# Computed elastic constant C13, elastic constant C44, density and volume per atom for crystals that contain nickel

All entries in the table come from PBE calculations in SIESTA and give the elastic constant C13, elastic constant C44, density and volume per atom of 9 crystals that contain nickel.

\begin{tabular}{lrrrrr}
\hline
crystal & structure & C13 (GPa) & C44 (GPa) & density (g/cm³) & volume per atom (Å³) \\
\hline
Li2NiH4 & I4/mmm & 2.9 & 5 & 2.18 & 8.3 \\
NiO & R-3m & 156.4 & 95 & 6.73 & 9.2 \\
FeNi & P4/mmm & 159.8 & 127 & 8.43 & 11.3 \\
Ni4Si3Ge & R3 & 124.3 & 23 & 6.73 & 12.1 \\
NiRu & P4/mmm & 204.3 & 173 & 10.69 & 12.4 \\
NiS & NiAs type & 103.4 & 13 & 5.60 & 13.5 \\
NiW & R-3m & 136.5 & 82 & 14.51 & 13.9 \\
Ni2CuSn & P-6m2 & 96.7 & 42 & 7.96 & 15.6 \\
NiCu2AuSn4 & P3m1 & 59.2 & 55 & 9.01 & 19.8 \\
\hline
\end{tabular}

Of all entries, NiRu has the highest elastic constant C44, at 173 GPa, and Li2NiH4 the lowest elastic constant C44, at 5 GPa. Across the table, a higher elastic constant C44 and a higher elastic constant C13 generally occur together. The trend does not hold for NiCu2AuSn4 and Ni4Si3Ge, among others: NiCu2AuSn4 has the higher elastic constant C44 of the two (55 GPa against 23 GPa) but a lower elastic constant C13 (59.2 GPa against 124.3 GPa).

As PBE usually gives slightly larger volumes than measured, the densities here are likely slightly too low.